## Elemental crystals compared by bulk modulus and cohesive energy

For 6 elemental crystals we computed the bulk modulus and cohesive energy at the LDA level in the unnamed code. The results are given in the following table.

```
crystal,bulk modulus (GPa),cohesive energy (eV/atom)
Mg (R-3m),40,1.76
Bi (Pmma),54,3.45
Ga (Cmcm),58,3.42
Ge (Fmmm),80,4.40
Hf (Im-3m),115,7.38
Ti (bcc),120,6.37
```

The bulk modulus is highest for Ti (120 GPa) and lowest for Mg (40 GPa). There is a tendency for a higher cohesive energy to come with a higher bulk modulus, with some exceptions. One exception is Bi compared with Ga: Bi has the higher cohesive energy of the two (3.45 eV/atom against 3.42 eV/atom), yet its bulk modulus is lower (54 GPa against 58 GPa).